The table below lists the defect formation energy and gap between filled and empty levels of 8 point defects in crystals that contain carbon. All values were calculated with PBE in CP2K 2026.2.

```
crystal  crystal structure                                            defect  defect formation energy (eV)  gap between filled and empty levels (eV)
Si3SnC4              P-43m                 Sn interstitial, cell of 33 atoms                         10.05                                     0.000
TiSiC2                 R3m                 Ti interstitial, cell of 29 atoms                          1.60                                     0.000
Si5PbC6               P3m1         C vacancy (site 3 of 6), cell of 35 atoms                          2.64                                     0.000
NbGaC2              P6_3mc                 Nb interstitial, cell of 33 atoms                          1.05                                     0.000
Si2SnC3                 Cm  C-on-Si antisite (site 3 of 4), cell of 24 atoms                          4.97                                     0.538
SiC                    R3m        Si vacancy (site 5 of 5), cell of 39 atoms                          6.25                                     0.449
Si6GeC5               P31m  C-on-Si antisite (site 1 of 3), cell of 36 atoms                          3.82                                     0.914
GeC                      –         C-on-Ge antisite, sheet, cell of 32 atoms                         -0.73                                     1.663
```

The defect formation energy and the gap between filled and empty levels show no clear relation in this table.

The defects are taken as neutral. Any atom added or removed is exchanged with its pure element.